The density of states near the Fermi level and mean nearest-neighbour distance of crystals of four elements

This table contains the density of states near the Fermi level and mean nearest-neighbour distance of 11 crystals of four elements. All values were obtained from calculations with r2SCAN in VASP.

| crystal | DOS within 0.2 eV of the Fermi level (states/eV per atom) | mean nearest-neighbour distance (Å) |
|---|---|---|
| TiTaNbC3 (I4mm) | 0.321 | 2.1764 |
| Hf2Ti2CN3 (Cm) | 0.349 | 2.1850 |
| TaMo2CN2 (Amm2) | 0.357 | 2.1942 |
| ZrHf2CN2 (Imm2) | 0.249 | 2.2618 |
| AlGa4Sb3N2 (R3m) | 0.137 | 2.2657 |
| HfTa2SiC2 (P-3m1) | 0.561 | 2.2905 |
| Ni2Mo2SiGe3 (Pm) | 0.573 | 2.4016 |
| TiPtIr2Si4 (Pm) | 0.441 | 2.4144 |
| ZrHf2NiSi4 (Pm) | 0.481 | 2.4748 |
| GaInSbP3 (P3m1) | 0.149 | 2.4977 |
| SiGe4Sn2Pb (Pm) | 0.057 | 2.5507 |

Of the crystals in the table, SiGe4Sn2Pb has the largest mean nearest-neighbour distance (2.5507 Å) and TiTaNbC3 the smallest (2.1764 Å). The mean nearest-neighbour distance does not appear to follow the density of states near the Fermi level in any consistent way across this set of crystals.